## Table of defect formation energy and density of states near the Fermi level for point defects in crystals that contain magnesium

We calculate the defect formation energy and density of states near the Fermi level of 15 point defects in crystals that contain magnesium with PBEsol in GPAW, and the table below gives the results.

\begin{tabular}{lrrrr}
\hline
crystal & crystal structure & defect & defect formation energy (eV) & DOS within 0.4 eV of the Fermi level (states/eV per atom) \\
\hline
Mg2AsH & P4/mmm & As vacancy, cell of 31 atoms & 2.9 & 0.12 \\
MgHfB4 & Pmmm & H interstitial, cell of 25 atoms & 0.9 & 0.19 \\
MgScB4 & Pmmm & Sc-on-Mg antisite, cell of 24 atoms & -2.1 & 0.24 \\
LiMgPtSn & F-43m & Mg-on-Sn antisite, cell of 32 atoms & 0.3 & 0.26 \\
Mg6AgAu & P4/mmm & Ag vacancy, cell of 31 atoms & 1.2 & 0.34 \\
Mg3Cu8Pd & P-4m2 & Mg vacancy (next to 12 Cu, 2 Mg and 2 Pd), cell of 23 atoms & 2.3 & 0.35 \\
Mg3Cu2As2Te & P4/mmm & Mg vacancy (6-fold site), cell of 31 atoms & 1.1 & 0.37 \\
Mg3In & Cu3Au type & In vacancy, cell of 31 atoms & 1.5 & 0.42 \\
MgIn2 & I4/mmm & Mg-on-In antisite, cell of 27 atoms & -0.3 & 0.43 \\
Li11Mg & P-6m2 & Li vacancy (site 3 of 6), cell of 47 atoms & 0.6 & 0.46 \\
LiMgPt4 & P-6 & Mg-on-Pt antisite (next to 2 Li, 2 Mg and 8 Pt), cell of 36 atoms & -0.5 & 0.51 \\
Mg2GaNi3 & R-3m & Ga vacancy, cell of 23 atoms & 2.7 & 0.67 \\
MgTiCo6C2 & P4/mmm & Ti-on-Co antisite (site 1 of 3), cell of 40 atoms & 1.1 & 0.73 \\
NaMg4Sc & F-43m & Sc-on-Na antisite, cell of 24 atoms & -0.8 & 0.86 \\
MgSc & R-3m & Mg interstitial, cell of 33 atoms & 1.7 & 1.01 \\
\hline
\end{tabular}

The Sc-on-Mg antisite in MgScB4 gives the lowest defect formation energy we find in this table, -2.1 eV, while the As vacancy in Mg2AsH gives the highest defect formation energy, 2.9 eV. We find no clear link between density of states near the Fermi level and defect formation energy here. Averaged over the 3 crystals that contain scandium, the defect formation energy is -0.4 eV, against 1.1 eV for the remaining crystals.

The defects are neutral, and their energies refer to atoms exchanged with the pure elements.